**Crystals of space group C2/c that contain oxygen: calculated maximum zone-centre phonon frequency without LO shift, band gap and density**

Below are maximum zone-centre phonon frequency without LO shift, band gap and density for 7 crystals of space group C2/c that contain oxygen. All numbers come from PBE calculations run in the unnamed code.

| crystal | max. phonon at Γ, no LO shift (cm⁻¹) | band gap (eV) | density (g/cm³) |
|---|---|---|---|
| Ba2MnO3 | 538.1 | 0.71 | 5.75 |
| AgAsO3 | 850.6 | 0.80 | 4.83 |
| AgBiO2 | 373.2 | 1.17 | 8.80 |
| NaBiO2 | 457.1 | 1.22 | 6.79 |
| RbBiO2 | 525.3 | 2.16 | 5.91 |
| CsBiO2 | 536.1 | 2.37 | 5.91 |
| ScAlO3 | 727.4 | 3.97 | 4.11 |

In general, the density falls as the maximum zone-centre phonon frequency without LO shift rises, with a few departures. Not every pair fits. AgAsO3 has 850.6 cm⁻¹ for the maximum zone-centre phonon frequency without LO shift and ScAlO3 has 727.4 cm⁻¹, but the density of AgAsO3 (4.83 g/cm³) is higher than that of ScAlO3 (4.11 g/cm³).

Averaged over the 4 crystals that contain bismuth, the density is 6.85 g/cm³, against 4.90 g/cm³ for the rest. Of all entries, AgBiO2 has the highest density (8.80 g/cm³) and ScAlO3 the lowest (4.11 g/cm³).